The table below gives calculated effective electron masses for 8 crystals of four elements, obtained with PBEsol as implemented in GPAW 26.7.0. Structures were taken as relaxed with PBE prior to the calculations reported here. Please note that the mean atomic mass is fixed by the formula alone and is not one of the calculated quantities.

| crystal | structure | electron mass (mₑ) | mean atomic mass (u) |
|---|---|---|---|
| ScNbSi2O8 | I-4m2 | 1.9 | 26.8 |
| ZrSi2GeO8 | Pm | 0.6 | 29.0 |
| Li2TaCo3O8 | R-3m | 2.0 | 35.7 |
| Li2TaNbO6 | R-3 | 0.6 | 38.4 |
| LuBe2N2Cl | P-6m2 | 0.9 | 42.7 |
| ScGaInN3 | P3m1 | 0.1 | 45.3 |
| Hf2SiGeO8 | Immm | 0.4 | 48.8 |
| AlGaInP3 | P3m1 | 0.1 | 50.7 |

Splitting the table, the 5 crystals that contain oxygen average 1.1 mₑ in effective electron mass, and the remainder 0.4 mₑ. Crystals with a higher mean atomic mass generally have a smaller effective electron mass, although the pattern is not without exceptions. LuBe2N2Cl and ZrSi2GeO8 go against this tendency. The mean atomic mass of LuBe2N2Cl is higher (42.7 u compared with 29.0 u), but its effective electron mass, at 0.9 mₑ, is larger than the 0.6 mₑ of ZrSi2GeO8.

Please bear in mind that some of these crystals exist only on paper, and calculations like these do not show which can be made.